## Calculated band gap and energy above the bulk across sheets that contain selenium

Calculations with r2SCAN+D3(BJ) in GPAW supplied the band gap and energy above the bulk shown here for 10 sheets that contain selenium.

| crystal | form | band gap (eV) | energy above the bulk (J/m²) |
|---|---|---|---|
| WMoTe2Se2 | 3 layers | 0.00 | 0.465 |
| TiSnSe2S2 | 2 layers | 0.00 | 0.340 |
| TaSnSe2S2 | single layer | 0.00 | 0.321 |
| ZrTaSe2S2 | 3 layers | 0.00 | 0.445 |
| PtSeS | 3 layers | 0.60 | 0.454 |
| Sb4Te4SeS | single layer | 0.96 | 0.352 |
| In4Te2SeS | 2 layers | 1.09 | 0.256 |
| ScSb3Te2Se4 | single layer | 1.09 | 0.361 |
| W2MoSe2S4 | 2 layers | 1.39 | 0.463 |
| Ga3In3Se4S2 | 2 layers | 1.71 | 0.259 |

Here, band gap and energy above the bulk show no consistent connection.